Point defects in crystals that contain zinc: maximum gap near the Fermi level and defect formation energy

This table gives calculated maximum gap near the Fermi level and defect formation energy for 8 point defects in crystals that contain zinc. The method is PBEsol, and the calculations were done in GPAW.

<table>
<tr><th>crystal</th><th>crystal structure</th><th>defect</th><th>max. gap near the Fermi level (eV)</th><th>defect formation energy (eV)</th></tr>
<tr><td>ZnCdSe2</td><td>R3m</td><td>Se vacancy (next to 1 Cd and 3 Zn), +2% biaxial strain in the (0001) plane, cell of 27 atoms</td><td>1.28</td><td>3.164</td></tr>
<tr><td>MgZnCd2S4</td><td>P3m1</td><td>Cd-on-Zn antisite, +0.5% biaxial strain in the (0001) plane, cell of 32 atoms</td><td>1.52</td><td>0.173</td></tr>
<tr><td>MgZn4CdO6</td><td>Pmm2</td><td>Zn interstitial, cell of 25 atoms</td><td>0.29</td><td>2.374</td></tr>
<tr><td>ZnTe</td><td>P6_3mc</td><td>Te vacancy (site 1 of 3), cell of 35 atoms</td><td>1.28</td><td>3.109</td></tr>
<tr><td>Mg2Zn2SeS3</td><td>P3m1</td><td>Mg-on-Zn antisite (next to 1 S and 3 Se), cell of 32 atoms</td><td>1.90</td><td>−0.986</td></tr>
<tr><td>LiZnPS4</td><td>I-4</td><td>Zn-on-P antisite, cell of 35 atoms</td><td>2.25</td><td>3.599</td></tr>
<tr><td>Zn2SeS</td><td>P-4m2</td><td>Zn-on-S antisite, cell of 32 atoms</td><td>1.15</td><td>4.748</td></tr>
<tr><td>ZnS</td><td>P4_2/mnm</td><td>Zn vacancy, cell of 31 atoms</td><td>2.24</td><td>2.507</td></tr>
</table>

No clear trend links the maximum gaps near the Fermi level to the defect formation energies in these data. Each defect is neutral, and its energy assumes that atoms are exchanged with the pure elements.